### Table of crystals with the cubic perovskite structure with their computed density of states near the Fermi level and lattice parameter a

What you see in the table are the density of states near the Fermi level and lattice parameter a of 14 crystals with the cubic perovskite structure, calculated with PBEsol using Quantum ESPRESSO 7.5.

```
crystal  DOS within 0.2 eV of the Fermi level (states/eV per atom)   a (Å)
CaPdH3                                                       0.138  3.6765
CaFeO3                                                       0.214  3.7254
InFeO3                                                       0.440  3.7341
BeHgF3                                                       0.335  3.7499
SrFeO3                                                       0.214  3.7897
FePbO3                                                       0.295  3.8238
AuHgH3                                                       0.389  3.8246
CuWO3                                                        0.230  3.8606
BaFeO3                                                       0.216  3.8906
LaTiO3                                                       0.388  3.9018
TiBiO3                                                       0.450  3.9183
ScInO3                                                       0.504  4.0018
CsCdH3                                                       0.081  4.2331
KHgBr3                                                       0.174  5.5000
```

The density of states near the Fermi level is highest for ScInO3 (0.504 states/eV per atom) and lowest for CsCdH3 (0.081 states/eV per atom). If you look for a relation between the density of states near the Fermi level and the lattice parameter a here, you won't find a clear one. Averaged over the 3 crystals that contain hydrogen, the density of states near the Fermi level is 0.203 states/eV per atom. Over the remaining crystals it is 0.315 states/eV per atom.